**Volume per atom and transverse speed of sound of crystals that contain lithium**

For each of 6 crystals that contain lithium, the volume per atom and transverse speed of sound were calculated with r2SCAN+D3(BJ), using the unnamed plane-wave code, and are entered in the table.

| crystal | volume per atom (Å³) | transverse speed of sound (km/s) |
|---|---|---|
| LiMgBi (half-Heusler) | 22.3 | 1.81 |
| Na3Li5Se4 (P-43m) | 20.6 | 2.36 |
| Na7LiSe4 (P-43m) | 24.4 | 2.46 |
| Sr3LiTaO6 (R-3c) | 13.9 | 3.04 |
| Sr3LiSbO6 (R-3c) | 13.9 | 3.23 |
| Sr3LiNbO6 (R-3c) | 13.9 | 3.28 |

Range of transverse speed of sound: from 1.81 km/s for LiMgBi up to 3.28 km/s for Sr3LiNbO6. Where the volume per atom is larger, the transverse speed of sound tends to be lower. The trend fails for Na7LiSe4 and LiMgBi. Although the volume per atom of Na7LiSe4 is larger (24.4 Å³, against 22.3 Å³), its transverse speed of sound is higher, at 2.46 km/s against 1.81 km/s. Mean transverse speed of sound: 3.18 km/s for the 3 crystals that contain oxygen, 2.21 km/s for the rest.